### Computed density of states near the Fermi level and defect formation energy, point defects in crystals that contain oxygen

For 7 point defects in crystals that contain oxygen, the table shows density of states near the Fermi level and defect formation energy. These are results of PBE calculations run in GPAW 26.7.0.

| crystal | crystal structure | defect | DOS within 0.4 eV of the Fermi level (states/eV per atom) | defect formation energy (eV) |
|---|---|---|---|---|
| Ba2CuTeO2 | P4/mmm | Ba vacancy, cell of 23 atoms | 0.46 | 5.4 |
| BaTi2As2O | P4/mmm | Ti-on-As antisite, cell of 24 atoms | 0.75 | 4.6 |
| Ir2RuWO8 | Cmmm | C interstitial, cell of 25 atoms | 0.32 | 2.6 |
| CaCu2O3 | Pmmn | O vacancy (4-fold site), cell of 23 atoms | 0.33 | 2.6 |
| KIr4O8 | I4/m | B interstitial, cell of 27 atoms | 0.46 | 0.0 |
| SrCaCu2O4 | P4/mmm | Ca-on-Sr antisite, cell of 32 atoms | 0.20 | -0.2 |
| W2SiGeO8 | Pmmm | Ge-on-W antisite (site 1 of 2), cell of 36 atoms | 0.23 | -0.2 |

The Ti-on-As antisite in BaTi2As2O has the highest density of states near the Fermi level in the table, at 0.75 states/eV per atom, and the Ca-on-Sr antisite in SrCaCu2O4 the lowest, at 0.20 states/eV per atom. Crystals with a higher defect formation energy mostly have a higher density of states near the Fermi level as well. Not every pair follows the tendency. The C interstitial in Ir2RuWO8 has a higher defect formation energy than the B interstitial in KIr4O8 (2.6 eV and 0.0 eV), but its density of states near the Fermi level is lower (0.32 states/eV per atom and 0.46 states/eV per atom). The energies refer to neutral defects and to exchange of atoms with the pure elements.